# Calculated substitution energy and distance to the site's neighbours for titanium-doped crystals

I ran LDA calculations in the unnamed plane-wave code on 9 titanium-doped crystals to get their substitution energy and distance to the site's neighbours. The table gives the results.

```
crystal     crystal structure                      defect  substitution energy (eV)  mean distance to neighbours (Å)
Cr5Te8                   C2/m  Ti-doped, cell of 26 atoms                     −1.62                             2.75
Cr2CuSe4               spinel  Ti-doped, cell of 28 atoms                     −2.04                             2.52
HfB2                   P6/mmm  Ti-doped, cell of 24 atoms                      0.09                             2.44
TaC                   WC type  Ti-doped, cell of 36 atoms                      0.21                             2.24
Hf3TaNb2N6               P3m1  Ti-doped, cell of 48 atoms                     −0.02                             2.17
ZrHfC                  Pmn2_1  Ti-doped, cell of 24 atoms                      0.17                             2.15
MoN                    P6_3mc  Ti-doped, cell of 32 atoms                     −2.42                             2.13
AlGaBi2O6                  R3  Ti-doped, cell of 40 atoms                     −2.53                             2.11
LaYNb2O8                   C2  Ti-doped, cell of 24 atoms                      1.74                             1.86
```

Knowing the distance to the site's neighbours of a crystal in this table tells me little about its substitution energy. The largest distance to the site's neighbours here belongs to Ti-doped Cr5Te8, at 2.75 Å. At the other end is Ti-doped LaYNb2O8, with 1.86 Å. I note that Ti-doped ZrHfC and Ti-doped MoN share nearly the same distance to the site's neighbours (2.15 Å, 2.13 Å) but differ clearly in substitution energy (0.17 eV, −2.42 eV). I treat the defects as neutral and give their energies for atoms exchanged with the pure elements.